**Calculated values of volume per atom and density across crystals of space group I4/mmm that contain molybdenum**

The table below lists the volume per atom and density of 8 crystals of space group I4/mmm that contain molybdenum, calculated with LDA in GPAW 26.7.0. The mean atomic mass column is taken from the formula rather than from the calculations. Volumes calculated with LDA tend to be a little smaller than measured ones, which makes the densities slightly too high.

| crystal | volume per atom (Å³) | density (g/cm³) | mean atomic mass (u) |
|---|---|---|---|
| MoSi2 | 13.083 | 6.44 | 50.71 |
| Al3Mo2 | 14.796 | 6.12 | 54.57 |
| MoGe2 | 14.515 | 9.20 | 80.40 |
| VMo2 | 14.132 | 9.51 | 80.95 |
| Mo | 15.291 | 10.42 | 95.95 |
| TaMo2 | 15.651 | 13.19 | 124.28 |
| WMo2 | 15.123 | 13.75 | 125.25 |
| W2Mo | 15.232 | 16.85 | 154.54 |

The mean atomic mass and the volume per atom broadly move together: crystals with a higher mean atomic mass mostly show a larger volume per atom. The tendency does not hold for VMo2 and Al3Mo2. The mean atomic mass is 80.95 u for VMo2 and 54.57 u for Al3Mo2, while the volume per atom is 14.132 Å³ and 14.796 Å³ respectively, so the volume per atom of VMo2 is smaller. In terms of volume per atom, the extremes are TaMo2 (15.651 Å³) and MoSi2 (13.083 Å³).